Listed below are the mean nearest-neighbour distance, lattice parameter c, c-axis Drude plasma energy and c-axis product of resistivity and mean free path of 6 crystals of space group P6/mmm that contain platinum. All values were calculated at the PBEsol level, with the unnamed plane-wave code used throughout.

| crystal | mean nearest-neighbour distance (Å) | c (Å) | c-axis Drude plasma energy (eV) | c-axis product of resistivity and mean free path (×10⁻¹⁶ Ω m²) |
|---|---|---|---|---|
| PtSn | 2.781 | 4.4825 | 5.80 | 8.616 |
| LaPt5 | 2.754 | 4.3770 | 6.10 | 7.131 |
| CaPt5 | 2.730 | 4.3795 | 5.73 | 8.535 |
| YPt5 | 2.720 | 4.4100 | 6.41 | 6.551 |
| LiPt5 | 2.696 | 4.3712 | 5.09 | 8.971 |
| SrGa2Pt3 | 2.675 | 3.9693 | 8.66 | 7.178 |

The mean nearest-neighbour distance and the lattice parameter c are found to rise together in most cases. Not every pair fits. For LaPt5 the mean nearest-neighbour distance is 2.754 Å and the lattice parameter c is 4.3770 Å. For YPt5 they are 2.720 Å and 4.4100 Å. The lattice parameter c of LaPt5 is smaller, although its mean nearest-neighbour distance is larger.